The values in the table below are the minimum direct gap, density and mean nearest-neighbour distance of 13 crystals that contain niobium, calculated with LDA using GPAW. Unlike the other columns, the mean atomic mass was not calculated but simply taken from the formula.

| crystal | minimum direct gap (eV) | density (g/cm³) | mean nearest-neighbour distance (Å) | mean atomic mass (u) |
|---|---|---|---|---|
| Li3NbO4 (I-43m) | 4.12 | 4.147 | 1.952 | 22 |
| NaNbO3 (P4mm) | 2.62 | 4.561 | 1.999 | 33 |
| Mg2NbAlO6 (Fm-3m) | 1.72 | 4.180 | 2.000 | 26 |
| NbAlC2 (P6_3mc) | 0.38 | 4.766 | 2.006 | 36 |
| NbInPb2O6 (P4/mmm) | 1.61 | 8.996 | 2.126 | 72 |
| LaNbO4 (P-4m2) | 2.03 | 6.838 | 2.135 | 49 |
| KNbO2 (P6_3/mmc) | 1.53 | 5.701 | 2.228 | 41 |
| YNbSiGeS8 (I-4m2) | 0.76 | 3.562 | 2.241 | 45 |
| NbCoSi (half-Heusler) | 1.11 | 7.058 | 2.396 | 60 |
| LiNbS2 (P6_3/mmc) | 1.61 | 4.544 | 2.470 | 41 |
| NaNbS2 (P6_3/mmc) | 1.44 | 4.411 | 2.538 | 45 |
| NaNbSeS (P-6m2) | 0.91 | 5.217 | 2.585 | 57 |
| NaNbSe2 (P6_3/mmc) | 1.27 | 5.889 | 2.657 | 68 |

The density follows the mean atomic mass fairly well, in the sense that crystals whose mean atomic mass is higher mostly have a higher density too. Not every pair fits, though. YNbSiGeS8 has a mean atomic mass of 45 u and NaNbO3 one of 33 u, so YNbSiGeS8 is the one with the higher mean atomic mass, and still its density of 3.562 g/cm³ is lower than the 4.561 g/cm³ of NaNbO3.

You might expect YNbSiGeS8 to be denser than NaNbO3, given its heavier atoms. It is less dense because those atoms take up more room, 20.9 Å³ per atom against 11.9 Å³. As density is the mean atomic mass divided by the volume per atom, the volume difference outweighs the mass difference. Of all the crystals in the table, NbInPb2O6 has the highest density, at 8.996 g/cm³, while YNbSiGeS8 has the lowest, at 3.562 g/cm³. The 4 crystals that contain sulfur have a mean density of 4.433 g/cm³, while the others average 5.793 g/cm³.